Calculated density, effective hole mass and effective electron mass of crystals of space group Amm2

The following table contains calculated values of the density, effective hole mass and effective electron mass for 9 crystals of space group Amm2. The calculations were carried out in VASP with r2SCAN.

```
crystal        density (g/cm³)  hole mass (mₑ)  electron mass (mₑ)
ZrHfGe2O6                  6.1           0.804                 0.6
Ta2NbTl3B2O12              7.9           1.057                 0.7
Si22SnC                    2.6           0.246                 0.3
Zn3CdSeS3                  4.6           0.403                 0.2
ZrSiSn2O6                  5.6           0.480                 0.3
Zr3HfSe8                   6.2           0.316                 0.6
AlGa2InP4                  3.9           0.272                 0.2
Al5GaN6                    4.0           0.526                 0.3
Zn4AlGaAg2Se8              5.3           0.351                 0.1
```

Crystals with a higher density mostly have a larger effective electron mass as well. Zn4AlGaAg2Se8 and Si22SnC run against this tendency. Although Zn4AlGaAg2Se8 has the higher density (5.3 g/cm³, compared with 2.6 g/cm³ for Si22SnC), its effective electron mass of 0.1 mₑ is smaller than the 0.3 mₑ of Si22SnC. The lowest density is obtained for Si22SnC, with 2.6 g/cm³, and the highest for Ta2NbTl3B2O12, with 7.9 g/cm³.